Below are maximum gap near the Fermi level, maximum atomic spin moment and substitution energy of 17 copper-doped crystals. None of the values is measured. They were computed in VASP 6.6.1 with PBEsol.

| crystal | crystal structure | defect | max. gap near the Fermi level (eV) | max. spin moment of an atom (μB) | substitution energy (eV) |
|---|---|---|---|---|---|
| MgF2 | P4_2/mnm | Cu-doped, −2.4% biaxial strain in the (001) plane, cell of 24 atoms | 4.1 | 0.75 | 6.52 |
| ZrHfO4 | Pc | Cu-doped, cell of 24 atoms | 3.3 | 0.38 | 11.65 |
| Mg3B2O6 | Pnnm | Cu-doped, cell of 44 atoms | 3.3 | 0.58 | 5.12 |
| MgSiN2 | Pna2_1 | Cu-doped, cell of 32 atoms | 3.2 | 0.45 | 3.71 |
| PbF2 | Immm | Cu-doped, +1.6% biaxial strain in the (110) plane, cell of 24 atoms | 3.0 | 0.70 | 3.58 |
| ScZnAlO4 | R3m | Cu-doped, −3% biaxial strain in the (0001) plane, cell of 28 atoms | 2.3 | 0.57 | 2.52 |
| ZnSiO3 | R32 | Cu-doped, cell of 40 atoms | 2.2 | 0.60 | 2.26 |
| Zn2PHO5 | P-1 | Cu-doped, cell of 36 atoms | 2.0 | 0.62 | 2.25 |
| Mg3H3N | Pm-3m | Cu-doped, cell of 28 atoms | 2.0 | 0.40 | 2.84 |
| MnCO3 | R-3c | Cu-doped, cell of 40 atoms | 1.7 | 4.44 | 1.89 |
| Sn3PbO4 | – | Cu-doped, sheet, cell of 32 atoms | 1.6 | 0.54 | 1.42 |
| Ba2MgWO6 | Fm-3m | Cu-doped, cell of 40 atoms | 1.5 | 0.61 | 5.23 |
| MgCdSiSnO6 | R3 | Cu-doped, cell of 40 atoms | 1.4 | 0.61 | 5.43 |
| CaZnO2 | P3m1 | Cu-doped, cell of 48 atoms | 0.8 | 0.56 | 5.22 |
| MgZnO2 | Pmmm | Cu-doped, cell of 48 atoms | 0.8 | 0.55 | 4.95 |
| MgZn3O4 | P3m1 | Cu-doped, cell of 32 atoms | 0.5 | 0.58 | 5.08 |
| ZnO | rock salt | Cu-doped, cell of 32 atoms | 0.3 | 0.56 | 2.05 |

The substitution energy spans from 1.42 eV for Cu-doped Sn3PbO4 to 11.65 eV for Cu-doped ZrHfO4. No clear trend links the substitution energy to the maximum gap near the Fermi level here. By substitution energy, Cu-doped Mg3B2O6 and Cu-doped MgZn3O4 are almost equal, at 5.12 eV and 5.08 eV. By maximum gap near the Fermi level, they are not, at 3.3 eV and 0.5 eV. Defects are treated as neutral. The reference for exchanged atoms is the pure elements.